## Values of density of states near the Fermi level, work function and mean nearest-neighbour distance for a set of films that contain silicon

We look at 12 films that contain silicon in this table. The columns hold the density of states near the Fermi level, work function and mean nearest-neighbour distance. Every value was calculated with VASP using r2SCAN.

```
crystal          crystal structure    film  DOS within 0.2 eV of the Fermi level (states/eV per atom)  work function (eV)  mean nearest-neighbour distance (Å)
CoNiSi2(100)                  P2_1  13.2 Å                                                      0.306                 5.0                                 2.26
Si4C(11-20)                    R3m   7.0 Å                                                      0.138                 5.0                                 2.09
NiPdSi2(010)                Pmn2_1   5.4 Å                                                      0.644                 5.0                                 2.33
NiSi(010)                     Pmmn  16.4 Å                                                      0.288                 4.9                                 2.31
Si3C(11-20)                   P3m1   6.8 Å                                                      0.219                 4.8                                 1.97
NiPtSiGe(010)               P2_1/m   3.5 Å                                                      0.329                 4.7                                 2.27
TiMoSi2(100)                Pmn2_1   5.9 Å                                                      0.694                 4.5                                 2.44
TaW3Si8(001)                  C2/m   7.9 Å                                                      0.422                 4.4                                 2.53
Ti2Ag2SiGe(100)             Pmn2_1   7.6 Å                                                      0.819                 4.3                                 2.55
Mo2Si3Ge(010)                 Amm2   4.6 Å                                                      0.597                 4.2                                 2.52
WMoSi4(110)                 P4/mmm   6.8 Å                                                      0.588                 4.2                                 2.54
NbSi2(0001)                 P6_422   6.6 Å                                                      0.824                 4.1                                 2.59
```

The mean work function is 4.9 eV for the 4 crystals that contain nickel. It is 4.4 eV for the others in the table. A rough rule holds in this set. A larger work function tends to come with a smaller mean nearest-neighbour distance. Treat it as a tendency only. Here is a case that breaks the rule. NiPdSi2(010) has a work function of 5.0 eV, Si3C(11-20) one of 4.8 eV. So the work function is larger for NiPdSi2(010). Its mean nearest-neighbour distance is 2.33 Å, though, and that is larger than 1.97 Å for Si3C(11-20).